**Computed formation energy, density and volume per atom for crystals of space group I4_1/amd that contain oxygen**

For 16 crystals of space group I4_1/amd that contain oxygen, the formation energy, density and volume per atom were calculated with SevenNet-0 using SevenNet and are given below.

| crystal | formation energy (eV/atom) | density (g/cm³) | volume per atom (Å³) |
|---|---|---|---|
| NbBO4 | -2.52 | 5.03 | 9.222 |
| ScPO4 | -2.94 | 3.59 | 10.796 |
| SnSiO4 | -2.12 | 5.27 | 11.077 |
| Cu2SiO4 | -1.44 | 4.69 | 11.084 |
| ZrHfO4 | -3.41 | 8.30 | 11.129 |
| ZrSiO4 | -3.12 | 4.48 | 11.325 |
| ZnCdO2 | -1.16 | 7.24 | 12.022 |
| CaZnO2 | -2.15 | 4.70 | 12.153 |
| YPO4 | -3.07 | 4.13 | 12.325 |
| PaYO4 | -3.74 | 8.12 | 13.087 |
| ZnSnO2 | -1.00 | 6.60 | 13.590 |
| LuAgO2 | -2.24 | 9.44 | 13.842 |
| LaPO4 | -3.07 | 4.61 | 14.040 |
| SnO2 | -1.62 | 5.86 | 14.239 |
| ZrO2 | -3.36 | 4.57 | 14.921 |
| SrCu2O2 | -1.40 | 5.45 | 15.039 |

The volume per atom and the density show no clear relation in this table. Density equals the mean atomic mass divided by the volume per atom. With mass in u and volume in Å³, multiplying by 1.6605 gives g/cm³. The volume per atom of ZrHfO4, 11.129 Å³, is close to that of ZrSiO4, 11.325 Å³. Their densities, 8.30 g/cm³ and 4.48 g/cm³, are not. The 3 crystals that contain silicon have a mean volume per atom of 11.162 Å³, the others one of 12.800 Å³.